**Results for crystals of space group P3m1 that contain selenium: formation energy, effective electron mass and volume per atom**

For this sheet I ran r2SCAN calculations in VASP on 15 crystals of space group P3m1 that contain selenium. The table gives the resulting formation energy, effective electron mass and volume per atom. I did not calculate the mean atomic mass. It is fixed by the chemical formula alone.

```json
[
  {"crystal": "BaTiSe3", "formation energy (eV/atom)": -1.411, "electron mass (mₑ)": 0.936, "volume per atom (Å³)": 27.2, "mean atomic mass (u)": 84},
  {"crystal": "Zr2HfPb3Se9", "formation energy (eV/atom)": -1.036, "electron mass (mₑ)": 0.830, "volume per atom (Å³)": 29.9, "mean atomic mass (u)": 113},
  {"crystal": "NaLiSe2", "formation energy (eV/atom)": -0.990, "electron mass (mₑ)": 0.319, "volume per atom (Å³)": 22.4, "mean atomic mass (u)": 47},
  {"crystal": "Mg5HgSe2S4", "formation energy (eV/atom)": -1.352, "electron mass (mₑ)": 0.265, "volume per atom (Å³)": 24.3, "mean atomic mass (u)": 51},
  {"crystal": "Mg2SeS", "formation energy (eV/atom)": -1.555, "electron mass (mₑ)": 0.252, "volume per atom (Å³)": 24.3, "mean atomic mass (u)": 40},
  {"crystal": "Mg6Te2Se3S", "formation energy (eV/atom)": -1.332, "electron mass (mₑ)": 0.241, "volume per atom (Å³)": 27.9, "mean atomic mass (u)": 56},
  {"crystal": "MgCd7Se2S6", "formation energy (eV/atom)": -0.883, "electron mass (mₑ)": 0.153, "volume per atom (Å³)": 26.0, "mean atomic mass (u)": 73},
  {"crystal": "Zn3Te2Se", "formation energy (eV/atom)": -0.635, "electron mass (mₑ)": 0.130, "volume per atom (Å³)": 26.6, "mean atomic mass (u)": 88},
  {"crystal": "Hg2Pb4SeS5", "formation energy (eV/atom)": -0.371, "electron mass (mₑ)": 0.127, "volume per atom (Å³)": 32.5, "mean atomic mass (u)": 122},
  {"crystal": "Cd8TeSe4S3", "formation energy (eV/atom)": -0.733, "electron mass (mₑ)": 0.114, "volume per atom (Å³)": 28.3, "mean atomic mass (u)": 90},
  {"crystal": "Zn2Cd4Se5S", "formation energy (eV/atom)": -0.766, "electron mass (mₑ)": 0.113, "volume per atom (Å³)": 26.2, "mean atomic mass (u)": 84},
  {"crystal": "Zn3HgSe4", "formation energy (eV/atom)": -0.666, "electron mass (mₑ)": 0.085, "volume per atom (Å³)": 24.3, "mean atomic mass (u)": 89},
  {"crystal": "MgCdHgSe3", "formation energy (eV/atom)": -0.812, "electron mass (mₑ)": 0.077, "volume per atom (Å³)": 28.2, "mean atomic mass (u)": 96},
  {"crystal": "Cd2Hg2SeS3", "formation energy (eV/atom)": -0.478, "electron mass (mₑ)": 0.050, "volume per atom (Å³)": 26.7, "mean atomic mass (u)": 100},
  {"crystal": "ZnCdHgSe3", "formation energy (eV/atom)": -0.582, "electron mass (mₑ)": 0.047, "volume per atom (Å³)": 27.0, "mean atomic mass (u)": 103}
]
```

In this table Hg2Pb4SeS5 has the largest volume per atom, 32.5 Å³, and NaLiSe2 the smallest, 22.4 Å³. In most cases, the crystal with the higher mean atomic mass also has the larger volume per atom. The tendency does not hold for Zn3HgSe4 and Mg6Te2Se3S: although the mean atomic mass of Zn3HgSe4 (89 u) is higher than that of Mg6Te2Se3S (56 u), the volume per atom of Zn3HgSe4 (24.3 Å³) is smaller than that of Mg6Te2Se3S (27.9 Å³).